**The maximum zone-centre phonon frequency without LO shift, mean nearest-neighbour distance, transverse speed of sound and bulk modulus of crystals of space group C2**

The table lists 12 crystals of space group C2 with their maximum zone-centre phonon frequency without LO shift, mean nearest-neighbour distance, transverse speed of sound and bulk modulus. All values were calculated with MACE-MPA-0 in MACE.

| crystal | max. phonon at Γ, no LO shift (cm⁻¹) | mean nearest-neighbour distance (Å) | transverse speed of sound (km/s) | bulk modulus (GPa) |
|---|---|---|---|---|
| GeC2O6 | 1063.2 | 1.43 | 4.433 | 118 |
| Si2GeO6 | 1084.0 | 1.64 | 3.542 | 42 |
| LuInSi2O7 | 1076.1 | 1.74 | 3.446 | 147 |
| LaScSi2O7 | 939.8 | 1.75 | 3.743 | 133 |
| WSnO5 | 891.6 | 1.93 | 2.993 | 120 |
| Li4VSbO6 | 584.4 | 2.06 | 3.373 | 92 |
| Ga2Cu2TeS3 | 299.5 | 2.36 | 2.324 | 61 |
| CaCu2GeSe2S2 | 352.0 | 2.37 | 1.596 | 47 |
| AlCuSb2P2 | 331.5 | 2.41 | 2.018 | 42 |
| K6TaNbSe16 | 262.6 | 2.63 | 1.261 | 15 |
| ZrNbSi2Ge2 | 327.2 | 2.67 | 3.947 | 163 |
| AuPdSn6Bi2 | 127.9 | 2.86 | 1.037 | 48 |

In general, a higher maximum zone-centre phonon frequency without LO shift goes with a higher transverse speed of sound. Compare WSnO5 with ZrNbSi2Ge2. The maximum zone-centre phonon frequency without LO shift is 891.6 cm⁻¹ for WSnO5 and 327.2 cm⁻¹ for ZrNbSi2Ge2. The transverse speed of sound is 2.993 km/s for WSnO5 and 3.947 km/s for ZrNbSi2Ge2, so it is lower for the crystal with the higher maximum zone-centre phonon frequency without LO shift.